Calculated formation energy, elastic constant C11 and volume per atom of crystals that contain nickel

For each of 8 crystals that contain nickel, the formation energy, elastic constant C11 and volume per atom given in the table were obtained from PET-OMat-S calculations carried out with UPET.

| crystal | structure | formation energy (eV/atom) | C11 (GPa) | volume per atom (Å³) |
|---|---|---|---|---|
| MnCo6Ni5 | P3m1 | 0.0040 | 300 | 10.786 |
| CoNi6Pd | R-3m | 0.1129 | 311 | 11.507 |
| MnCoNiGe | F-43m | −0.2144 | 152 | 12.001 |
| Ni2PdRuSi8 | P4/mmm | −0.3357 | 170 | 14.415 |
| Mg4GaNi5 | P4/m | −0.2248 | 149 | 13.669 |
| Al3CdNi12 | P4/mmm | −0.2828 | 225 | 11.662 |
| Mn3Fe3Ni4 | P4/mmm | −0.0157 | 246 | 11.151 |
| Ni3Sb | R-3m | 0.3844 | 121 | 14.538 |

- In the majority of cases, the crystals of higher elastic constant C11 are those of smaller volume per atom.
- CoNi6Pd and MnCo6Ni5 go against this tendency. CoNi6Pd has the higher elastic constant C11 of the two (311 GPa against 300 GPa). Yet its volume per atom is larger: 11.507 Å³ against 10.786 Å³.
- With an elastic constant C11 of 311 GPa, CoNi6Pd stands at the top of the set. Ni3Sb stands at the bottom, with 121 GPa.